The table below lists the energy above the bulk, layer spacing and mean nearest-neighbour distance of 10 sheets that contain nitrogen, which I calculated with PET-MAD-S 1.6+D3(BJ) in UPET 0.3.1.

\begin{tabular}{lrrrr}
\hline
crystal & form & energy above the bulk (J/m²) & layer spacing (Å) & mean nearest-neighbour distance (Å) \\
\hline
B4PN3 & 5 layers & 0.29 & 3.974 & 1.5093 \\
GaB3AsN3 & 2 layers & 0.33 & 7.014 & 1.5591 \\
Ti2BrN2Cl & 2 layers & 0.29 & 8.106 & 2.1722 \\
HfTiN2Cl2 & 2 layers & 0.26 & 8.012 & 2.1863 \\
TiBrN & 2 layers & 0.29 & 8.342 & 2.1970 \\
TiIN & 2 layers & 0.36 & 8.890 & 2.2710 \\
HfNCl & 2 layers & 0.23 & 8.018 & 2.2777 \\
ZrHfN2Cl2 & 2 layers & 0.23 & 9.268 & 2.3263 \\
ZrNCl & 2 layers & 0.27 & 9.258 & 2.3377 \\
Sn2BrN & 2 layers & 0.34 & 10.844 & 2.3827 \\
\hline
\end{tabular}

The layer spacing and the mean nearest-neighbour distance mostly rise together in this table: a larger layer spacing usually goes with a larger mean nearest-neighbour distance. For TiBrN and HfNCl, the trend is reversed: TiBrN has the larger layer spacing of the two (8.342 Å and 8.018 Å), but the mean nearest-neighbour distance of TiBrN (2.1970 Å) is smaller than that of HfNCl (2.2777 Å). Sn2BrN has the largest layer spacing in the table, at 10.844 Å, while the smallest layer spacing, 3.974 Å, belongs to B4PN3.